Using PBE in VASP, the mean nearest-neighbour distance and formation energy were calculated for 18 crystals that contain gallium, and these values make up the table below. The mean atomic mass comes straight from the formula. It is not an output of the calculations.

```
crystal       structure  mean nearest-neighbour distance (Å)  mean atomic mass (u)  formation energy (eV/atom)
Ga2AgAu         Heusler                                2.866                 111.1                      -0.028
Al2GaSb3             Cm                                2.694                  81.5                      -0.163
GaW4Te8           F-43m                                2.659                 140.5                      -0.039
Al2GaBBi4          P3m1                                2.641                 121.3                       0.345
Al3Ga3Sb4As2         Pc                                2.586                  77.2                      -0.203
Ga2Ag2TeSe3        Fmm2                                2.550                  90.0                      -0.374
AlGa3In3As7         R3m                                2.526                  78.9                      -0.294
AlGaBiP            Ima2                                2.500                  84.2                      -0.114
Ga2In2AsP3          R3m                                2.464                  67.1                      -0.273
YSc4GaIn2N8        Immm                                2.263                  42.5                      -1.012
Sc4Al2GaN7          R3m                                2.164                  28.7                      -1.377
LiGaIr4O8         F-43m                                2.038                  69.5                      -0.780
AlGa4PN4           Imm2                                1.992                  39.3                      -0.440
Al3GaIn4O12          R3                                1.992                  40.1                      -2.060
Al2GaIn3N6         P31m                                1.976                  46.0                      -0.395
LuGa3O6              Cm                                1.910                  48.0                      -2.278
Y2VGaO7              Cm                                1.863                  37.3                      -2.868
GaB4PN4             R3m                                1.637                  20.0                      -0.422
```

Start with the extremes. Ga2AgAu has the largest mean nearest-neighbour distance in the table, at 2.866 Å. GaB4PN4 has the smallest, at 1.637 Å. There is a trend here. As the mean nearest-neighbour distance goes up, the mean atomic mass tends to go up too. Expect some exceptions.

Not every pair follows the trend. For Sc4Al2GaN7 the mean nearest-neighbour distance is 2.164 Å and the mean atomic mass is 28.7 u. For LuGa3O6 they are 1.910 Å and 48.0 u. So Sc4Al2GaN7 has the larger mean nearest-neighbour distance, but its mean atomic mass is lower. Another exception is Al3Ga3Sb4As2 compared with AlGaBiP. The mean nearest-neighbour distance of Al3Ga3Sb4As2 is larger (2.586 Å vs. 2.500 Å). Its mean atomic mass, however, is lower (77.2 u vs. 84.2 u). Take Al2GaSb3 and GaW4Te8. By mean nearest-neighbour distance they are almost twins, at 2.694 Å and 2.659 Å. By mean atomic mass they differ clearly, at 81.5 u and 140.5 u.